**A comparison of band gap, ionisation energy and electron affinity in films with (11-20) faces that contain arsenic**

This table reports calculated band gap, ionisation energy and electron affinity for 8 films with (11-20) faces that contain arsenic. All values come from MS2 calculations performed in GPAW. The crystal structures used in these calculations had previously been relaxed with PBE.

```
crystal	crystal structure	film	band gap (eV)	ionisation energy (eV)	electron affinity (eV)
Ga3SbAsP(11-20)	P3m1	6.2 Å	0.44	5.2	4.75
Al2AsP(11-20)	R3m	17.9 Å	1.34	5.7	4.39
AlInAs2(11-20)	R3m	8.4 Å	1.43	5.4	3.95
GaInSbAs(11-20)	P3m1	8.7 Å	1.14	5.0	3.91
AlAs(11-20)	wurtzite	8.1 Å	2.01	5.8	3.78
GaAlAs2(11-20)	R3m	4.1 Å	1.99	5.7	3.68
GaInAs2(11-20)	R3m	4.2 Å	1.72	5.3	3.63
CaGa2As2(11-20)	R-3m	4.0 Å	1.22	4.2	2.98
```

Of all entries, AlAs(11-20) has the largest band gap and Ga3SbAsP(11-20) the smallest band gap, at 2.01 eV and 0.44 eV respectively. For most pairs of crystals in the table, the one with the higher ionisation energy also has the larger band gap. One departure from the trend concerns Ga3SbAsP(11-20) and CaGa2As2(11-20). With 5.2 eV against 4.2 eV, Ga3SbAsP(11-20) has the higher ionisation energy, but its band gap (0.44 eV) is smaller than that of CaGa2As2(11-20) (1.22 eV). Crystals that contain aluminium, 4 in number, show a mean band gap of 1.69 eV, while the others show 1.13 eV.